The following table holds calculated values. It gives the density of states near the Fermi level and mean nearest-neighbour distance for 14 films that contain scandium. The calculations used PBEsol in GPAW 26.7.0.

```
crystal            crystal structure                     film  DOS within 0.2 eV of the Fermi level (states/eV per atom)  mean nearest-neighbour distance (Å)
ScGa4Mo2(101)                 I4/mmm                    8.2 Å                                                      0.544                                2.596
LiScAg2(110)                       –  10 Å, Li at the surface                                                      0.552                                2.798
ScZrGa2(110)                    Pmmm                    9.6 Å                                                      0.889                                2.842
ScHfSi(11-20)               P6_3/mmc                    4.7 Å                                                      1.240                                2.828
ScB12(001)                     Fm-3m                    7.4 Å                                                      0.238                                1.731
ScTaGa2As2(110)                 F222                    6.6 Å                                                      0.369                                2.589
ScAuGe(11-20)                 P6_3mc                    4.3 Å                                                      0.482                                2.679
ScIn2S3(001)                       –   8 Å, In at the surface                                                      0.925                                2.611
ScN(001)                           –  11 Å, Sc at the surface                                                      0.015                                2.184
ScBSe3(100)                    I-4m2                    5.4 Å                                                      0.500                                2.226
ScB2(11-20)                   P6/mmm                    7.8 Å                                                      0.356                                1.960
NaScCdHg(110)                   P4mm                    4.9 Å                                                      0.979                                2.925
Ca2MgScSi2(11-20)                  –   9 Å, Sc at the surface                                                      0.940                                2.779
ScNbSiGe(010)                 Pmc2_1                   10.4 Å                                                      0.740                                2.560
```

Crystals with a larger mean nearest-neighbour distance mostly have a higher density of states near the Fermi level as well. Compare ScAuGe(11-20) with ScNbSiGe(010). The mean nearest-neighbour distance is larger for ScAuGe(11-20) (2.679 Å against 2.560 Å). The density of states near the Fermi level is lower for ScAuGe(11-20) (0.482 states/eV per atom against 0.740 states/eV per atom). This runs against the tendency. The highest density of states near the Fermi level belongs to ScHfSi(11-20). The lowest density of states near the Fermi level belongs to ScN(001).